### Calculated distance to the site's neighbours and change in volume per atom of point defects in crystals that contain sulfur

Calculations with SevenNet-l3i5 in SevenNet gave the distance to the site's neighbours and change in volume per atom of 12 point defects in crystals that contain sulfur, which are collected in this table.

| crystal | crystal structure | defect | mean distance to neighbours (Å) | change in volume (%) |
|---|---|---|---|---|
| Sr2SnS4 | Ama2 | Ga-doped, cell of 28 atoms | 2.3227 | −1.46 |
| TaAgS3 | Cmcm | Re-doped, cell of 30 atoms | 2.5161 | −0.75 |
| Mg2Zn3CdS6 | P3m1 | Li-doped, cell of 36 atoms | 2.4160 | −0.68 |
| Zr2Sn2SeS7 | Cm | As-doped, cell of 24 atoms | 2.7561 | 0.75 |
| Al2CS | R3m | As-doped, cell of 28 atoms | 2.4493 | 0.98 |
| LaLuSO2 | P3m1 | Sr-doped, +1.5% biaxial strain in the (0001) plane, cell of 35 atoms | 2.5585 | 1.05 |
| Cd5Te4S | R3m | Tl-doped, cell of 30 atoms | 2.8697 | 1.13 |
| AlIn3S6 | R3 | Sn-doped, cell of 40 atoms | 2.6027 | 1.93 |
| ZnS | P6_3mc | Zr-doped, cell of 36 atoms | 2.4714 | 2.15 |
| TeSO6 | R-3 | Nb-doped, cell of 32 atoms | 2.0050 | 2.17 |
| LaCuSO | P4/nmm | Br-doped, cell of 32 atoms | 3.0234 | 2.45 |
| CuBS2 | I-42d | Si-doped, cell of 32 atoms | 2.1631 | 2.56 |

The change in volume per atom ranged from −1.46 % for Ga-doped Sr2SnS4 to 2.56 % for Si-doped CuBS2. Sorting the crystals by distance to the site's neighbours did not bring the changes in volume per atom into any clear order. Li-doped Mg2Zn3CdS6 and As-doped Al2CS had nearly the same distance to the site's neighbours, 2.4160 Å and 2.4493 Å, but clearly different changes in volume per atom, −0.68 % and 0.98 %.